**Computed elastic constant C33, bulk modulus and formation energy of selected crystals that contain indium**

This table gives the elastic constant C33, bulk modulus and formation energy of 11 crystals that contain indium, as obtained from PET-OMat-S calculations carried out in UPET 0.3.1.

| crystal | C33 (GPa) | bulk modulus (GPa) | formation energy (eV/atom) |
|---|---|---|---|
| Ta4AlInC2 (P-6m2) | 298.87 | 178 | −0.4853 |
| In8Co2AgAu (P422) | 80.96 | 65 | 0.0092 |
| In4NiCu7 (P-3m1) | 172.06 | 107 | 0.0379 |
| Al3In4As4P3 (R3m) | 120.84 | 60 | −0.3403 |
| Ta2In3 (P4/m) | 165.73 | 104 | 0.2649 |
| In4SbAsP2 (R3m) | 93.99 | 47 | −0.1645 |
| InAlSb2 (P-4m2) | 61.20 | 43 | −0.1176 |
| InCu2Sn (P-6m2) | 121.11 | 72 | −0.0066 |
| Ga3In2N5 (R3m) | 312.21 | 140 | −0.2242 |
| LiInTe2 (P-4m2) | 30.68 | 26 | −0.6427 |
| GaIn5Sb6 (P3m1) | 79.46 | 39 | −0.1060 |

Looking down the table, one sees that the elastic constant C33 mostly follows the bulk modulus: crystals with a higher bulk modulus usually have a higher elastic constant C33. The trend does not hold for Ta4AlInC2 and Ga3In2N5. Although Ta4AlInC2 has the higher bulk modulus of the two (178 GPa against 140 GPa), its elastic constant C33 is lower than that of Ga3In2N5 (298.87 GPa against 312.21 GPa).